### Computed band gap and mean nearest-neighbour distance of crystals with the half-Heusler structure

I ran LDA calculations in VASP for 6 crystals with the half-Heusler structure, and the table gives the band gap and mean nearest-neighbour distance that came out of them.

| crystal | band gap (eV) | mean nearest-neighbour distance (Å) |
|---|---|---|
| BaClF | 5.77 | 2.9183 |
| ScPtBi | 0.00 | 2.7721 |
| SrClF | 5.79 | 2.7498 |
| AuSiAs | 0.00 | 2.6509 |
| CaClF | 6.03 | 2.6105 |
| HfNF | 3.85 | 2.1920 |

The series CaClF 6.03 eV, SrClF 5.79 eV, BaClF 5.77 eV differs in a single element, taken from successive rows of one group, and the band gap shrinks from each member to the next. As far as this table goes, the mean nearest-neighbour distance does not follow the band gap in any recognisable way. The 3 crystals that contain chlorine have a mean band gap of 5.86 eV, the others one of 1.28 eV.

Measured band gaps are usually larger than those calculated with LDA.